Calculations with EAM, run in LAMMPS, supplied the lattice parameter a and density of the 9 crystals of space group P-4m2 collected in the table below. The mean atomic mass does not come from the calculations at all but simply from the composition in the formula.

<table>
<tr><th>crystal</th><th>mean atomic mass (u)</th><th>a (Å)</th><th>density (g/cm³)</th></tr>
<tr><td>TaPt2W5</td><td>186.3</td><td>5.13</td><td>18.461</td></tr>
<tr><td>TaW7</td><td>183.5</td><td>5.14</td><td>18.123</td></tr>
<tr><td>W7Mo</td><td>172.9</td><td>5.11</td><td>17.284</td></tr>
<tr><td>TiW7</td><td>166.8</td><td>5.14</td><td>16.463</td></tr>
<tr><td>FePd3Pt4</td><td>144.4</td><td>3.87</td><td>16.711</td></tr>
<tr><td>Fe3Co2Pt7</td><td>137.6</td><td>3.76</td><td>17.273</td></tr>
<tr><td>Fe2Co3Pd3</td><td>76.0</td><td>3.72</td><td>9.841</td></tr>
<tr><td>FeCo3Ni3Pt</td><td>75.5</td><td>3.60</td><td>11.050</td></tr>
<tr><td>FeCo2Ni4Pt</td><td>75.4</td><td>3.58</td><td>11.100</td></tr>
</table>

- A near tie in lattice parameter a (3.76 Å for Fe3Co2Pt7, 3.72 Å for Fe2Co3Pd3) does not carry over to the mean atomic mass, which is 137.6 u for Fe3Co2Pt7 and 76.0 u for Fe2Co3Pd3.
- There is a general trend linking the two properties. Crystals whose lattice parameter a is larger mostly have a mean atomic mass that is higher too.
- The comparison between TiW7 and TaPt2W5 breaks the pattern. The lattice parameter a is 5.14 Å for TiW7 and 5.13 Å for TaPt2W5, but the mean atomic mass of TiW7, 166.8 u, is lower than the 186.3 u found for TaPt2W5.
- Taken as a group, the 5 crystals that contain iron reach an average lattice parameter a of 3.71 Å, whereas the rest average 5.13 Å.